For this table we calculated the volume per atom and density of 14 crystals of space group I4/mmm that contain selenium, using PBEsol as implemented in the unnamed code. Unlike the other columns, the mean atomic mass is worked out from the formula alone.

```
crystal	volume per atom (Å³)	density (g/cm³)	mean atomic mass (u)
Pb5Te4Se	32.5	8.3	163
Pb3Te2Se	31.8	8.3	159
HgPb2Te2Se	30.5	8.6	158
Pb8Te4SeS3	30.1	8.1	146
CdPb2Te2Se	30.3	7.9	143
ZnPb2Te2Se	29.6	7.6	136
MgPb2Te2Se	30.0	7.1	129
Cd5Te4Se	26.1	7.3	115
Te5Se3	27.6	6.6	109
InSe	24.3	6.6	97
Ge2SnSe3	23.2	6.0	83
KNi2Se2	19.2	5.4	63
Y2SeO2	17.2	5.6	58
AlSe	19.7	4.5	53
```

The highest density in this set belongs to HgPb2Te2Se (8.6 g/cm³). The lowest belongs to AlSe (4.5 g/cm³). On the whole, density and mean atomic mass rise together here: a higher density usually comes with a higher mean atomic mass. An example that goes the other way: the density of HgPb2Te2Se (8.6 g/cm³) is higher than that of Pb5Te4Se (8.3 g/cm³), and still HgPb2Te2Se has a lower mean atomic mass, 158 u compared with 163 u. Why is Pb5Te4Se less dense than HgPb2Te2Se despite its heavier atoms? Each atom occupies more space (32.5 Å³ against 30.5 Å³), and that outweighs the extra mass. The 9 crystals that contain tellurium have a mean density of 7.8 g/cm³. The others average 5.6 g/cm³.